For 11 crystals that contain sulfur, the table reports the effective electron mass and band gap. These are calculated values: Quantum ESPRESSO was used with TPSS throughout. The crystal structures had been relaxed with r2SCAN before these calculations were made.

```
crystal	structure	electron mass (mₑ)	band gap (eV)
ZnHgS2	P6_3mc	0.08	0.6
Mg3ZnBe2Cd2S8	P2	0.24	2.8
Mg3Be3Cd2S8	Cmm2	0.26	3.0
SrS	rock salt	0.41	2.6
KTaS3	R3m	0.48	0.7
CsK5S6	Amm2	0.53	1.8
CsKS2	P-62m	0.57	1.9
CaS2	I4/mmm	0.60	1.4
Cs5KS6	Amm2	0.60	1.9
BaMoS4	I4_1/a	1.21	1.2
Li5PS4Cl2	Amm2	1.23	3.0
```

Knowing the effective electron mass of a crystal in this set does not tell you much about its band gap.